Below, 12 films that contain tin are listed together with their ionisation energy and minimum direct gap, which were obtained from LDA calculations in VASP 6.6.1. The crystal structures had been relaxed with PBEsol before these calculations were made.

```
crystal          crystal structure              film  ionisation energy (eV)  minimum direct gap (eV)
GeSn(110)              zinc blende  10.8 Å, H-capped                    4.55                      0.4
ZnSnTeC(11-20)                 R3m             3.8 Å                    5.31                      0.8
Na4SnS4(001)               P-42_1c            13.9 Å                    6.09                      1.9
GeSnO4(110)                 I4_1md             4.6 Å                    8.50                      2.0
Ge2SnSe3(010)                   Cm             8.0 Å                    4.98                      0.8
SnO2(100)                 P4_2/mnm             4.8 Å                    8.34                      1.9
Sn3Te2Se(10-10)              P-3m1             7.6 Å                    5.03                      0.5
SnGeSiC(11-20)                P3m1             3.7 Å                    5.00                      0.7
ZnSnN2(11-20)                 P3m1             6.8 Å                    5.55                      0.2
HfSnO4(100)                   Cmmm             6.8 Å                    8.05                      1.8
PbSnS2(10-10)                 R-3m             8.3 Å                    4.78                      0.4
MgSnO2(010)                 P2_1/m             3.5 Å                    5.02                      1.7
```

Where the minimum direct gap is larger, the ionisation energy is mostly higher too. An exception is found in Ge2SnSe3(010) and ZnSnN2(11-20): the minimum direct gap of Ge2SnSe3(010) is larger (0.8 eV against 0.2 eV), yet its ionisation energy is lower (4.98 eV against 5.55 eV). A mean minimum direct gap of 1.9 eV is found for the 4 crystals that contain oxygen, compared with 0.7 eV for the rest.